The following table holds calculated values. It gives the transverse speed of sound and Grüneisen parameter for 11 crystals that contain zirconium. The calculations used PBEsol in Quantum ESPRESSO. The mean atomic mass is fixed by the composition. It was not calculated.

| crystal | structure | mean atomic mass (u) | transverse speed of sound (km/s) | Grüneisen parameter at 300 K |
|---|---|---|---|---|
| ZrPt3 | Cu3Au type | 169 | 2.612 | 2.4 |
| ZrTaC2 | P4/mmm | 74 | 4.497 | 1.8 |
| Zr3NbC4 | Pm-3m | 52 | 5.157 | 1.8 |
| Zr3TiN4 | Pm-3m | 47 | 4.907 | 1.8 |
| Zr4CN3 | Pm-3m | 52 | 4.850 | 1.7 |
| Zr2HfN3 | I4/mmm | 67 | 4.149 | 1.7 |
| Zr3Au | Pm-3n | 118 | 2.486 | 1.7 |
| ZrAl | P4/mmm | 59 | 3.359 | 1.5 |
| ZrW2 | cubic Laves | 153 | 2.539 | 1.4 |
| ZrTi2B6 | R-3m | 28 | 7.003 | 1.3 |
| ScZr2B6 | R-3m | 32 | 6.583 | 1.3 |

No crystal in the table has a transverse speed of sound above that of ZrTi2B6, which is 7.003 km/s. None has a transverse speed of sound below that of Zr3Au, which is 2.486 km/s. Where the transverse speed of sound is higher, the mean atomic mass is usually lower. ZrPt3 and Zr3Au form an exception. ZrPt3 has the higher transverse speed of sound of the two, with 2.612 km/s against 2.486 km/s. Its mean atomic mass, however, is higher, with 169 u against 118 u.